Minimum direct gap, mean nearest-neighbour distance and effective hole mass of crystals that contain arsenic

8 crystals that contain arsenic were calculated with GFN1-xTB in tblite. The table gives their minimum direct gap, mean nearest-neighbour distance and effective hole mass. Mean atomic mass comes from the formula, not from the calculations.

```
crystal    structure  mean atomic mass (u)  minimum direct gap (eV)  mean nearest-neighbour distance (Å)  hole mass (mₑ)
BAs      zinc blende                  42.9                    3.498                               2.0393            0.20
B3AsP2          P3m1                  28.2                    2.962                               1.9896            0.22
B5As4P           R3m                  38.5                    2.654                               2.0212            0.21
BAs         wurtzite                  42.9                    2.583                               2.0366            0.26
B3AsP2         I-4m2                  28.2                    1.974                               1.9941            0.22
B6AsN5           R32                  17.5                    1.350                               1.5119            0.60
B6AsN5         P-62m                  17.5                    0.670                               1.5105            0.31
B3AsPN            Cm                  25.4                    0.398                               1.7665            0.22
```

The effective hole mass is largest for B6AsN5 (R32) at 0.60 mₑ and smallest for BAs (zinc blende) at 0.20 mₑ. A larger effective hole mass tends to go with a smaller mean nearest-neighbour distance in this set. Counterexample: BAs (wurtzite), effective hole mass 0.26 mₑ, mean nearest-neighbour distance 2.0366 Å, against B3AsP2 (P3m1), effective hole mass 0.22 mₑ, mean nearest-neighbour distance 1.9896 Å. The effective hole mass is larger for BAs (wurtzite), the mean nearest-neighbour distance larger.